Computed volume per atom and formation energy across crystals of space group Pmm2

Calculated volume per atom and formation energy are given for 12 crystals of space group Pmm2, using PBE as implemented in VASP.

```
crystal,volume per atom (Å³),formation energy (eV/atom)
Si2GeC,15.8,0.37
Ni3Ag3Sn2,16.2,0.05
Cu5AgSn2,15.5,0.03
ZrVCu6,13.5,0.01
Pd2PtRuSi8,15.9,-0.32
Zr3Ti4MoSi8,16.2,-0.45
HfTi2NbSi4,15.7,-0.46
Pb8Te3Se3S2,32.0,-0.47
Sm4FeNi2Si8,17.8,-0.72
TaCrN2,9.6,-0.74
HfNb3O8,10.9,-2.62
Hf2SiSnO8,26.4,-2.66
```

Volumes per atom range from 9.6 Å³ for TaCrN2 to 32.0 Å³ for Pb8Te3Se3S2. Across these crystals, volume per atom does not follow formation energy in any evident way. The formation energy barely separates HfNb3O8 (-2.62 eV/atom) from Hf2SiSnO8 (-2.66 eV/atom), whereas the volume per atom does (10.9 Å³ versus 26.4 Å³). With PBE, calculated volumes tend to be slightly too large, which makes densities slightly too low.